Take 14 crystals that contain molybdenum. Their phonon-limited resistivity at 300 K and minimum optical phonon frequency, as listed below, were obtained from PBEsol calculations in the unnamed plane-wave code.

\begin{tabular}{lrr}
\hline
crystal & resistivity from phonons at 300 K (μΩ cm) & min. optical phonon at Γ (cm⁻¹) \\
\hline
WMo3 (Immm) & 5.52 & 138.2 \\
PtRhMo2 (Pmm2) & 10.45 & 121.3 \\
TiNbMo2 (Heusler) & 11.52 & 179.7 \\
PtRhMo2 (P4mm) & 12.55 & 79.8 \\
Pd3Mo (I4/mmm) & 14.88 & 145.8 \\
Rh5Mo (P-62m) & 15.63 & 156.6 \\
TaAlMoC (P6\_3mc) & 18.14 & 69.7 \\
PtMo (Pmma) & 21.06 & 97.4 \\
WMoC (I4\_1md) & 21.16 & 128.8 \\
TiMo3N4 (P-3m1) & 25.68 & 136.6 \\
HfMoCN (P3m1) & 39.10 & 142.9 \\
Ti3Mo2 (R-3m) & 46.72 & 152.4 \\
Ta2WMoC4 (Pmm2) & 57.02 & 92.5 \\
TaMoCO (P3m1) & 65.31 & 145.4 \\
\hline
\end{tabular}

Does the minimum optical phonon frequency follow the phonon-limited resistivity at 300 K? In this table, not in any clear way. TiNbMo2 has the highest minimum optical phonon frequency here, 179.7 cm⁻¹. TaAlMoC has the lowest, 69.7 cm⁻¹.